Computed defect formation energy and maximum atomic spin moment in point defects in crystals that contain gallium

Calculations with PBEsol, performed in VASP, provide the defect formation energy and maximum atomic spin moment of the 8 point defects in crystals that contain gallium gathered in the following table.

```
crystal,crystal structure,defect,defect formation energy (eV),max. spin moment of an atom (μB)
Al3GaBiSb3,Pmm2,"Sb-on-Ga antisite, cell of 32 atoms",1.650,0.000
AlGa2In3P6,P3m1,"P vacancy (site 5 of 6), cell of 35 atoms",2.285,0.073
GaBP2,R3m,"P vacancy (next to 3 B and 1 Ga), cell of 27 atoms",3.516,0.084
GaS,–,"Ga-on-S antisite, sheet, cell of 36 atoms",4.969,0.137
GaSe,–,"Ga-on-Se antisite, sheet, cell of 32 atoms",3.984,0.142
Sc2AlGaO6,R3,"Al interstitial, cell of 41 atoms",3.694,0.212
GaInO3,Cm,"In vacancy (6-fold site), cell of 29 atoms",8.684,0.485
CrGaO3,R3c,"O vacancy, cell of 39 atoms",4.840,2.903
```

In terms of maximum atomic spin moment, the table spans from the Sb-on-Ga antisite in Al3GaBiSb3, at 0.000 μB, up to the O vacancy in CrGaO3, at 2.903 μB. On the whole, the maximum atomic spin moment is larger where the defect formation energy is higher, although the trend is not strict. Among the departures from this tendency is the Ga-on-S antisite in GaS. Its defect formation energy of 4.969 eV exceeds the 3.694 eV of the Al interstitial in Sc2AlGaO6, whereas its maximum atomic spin moment (0.137 μB) is smaller than the 0.212 μB found for the Al interstitial in Sc2AlGaO6. The mean maximum atomic spin moment is 1.200 μB among the 3 crystals that contain oxygen and 0.087 μB among the remaining ones. All defects are taken to be neutral, with energies given for exchange of atoms with the pure elements.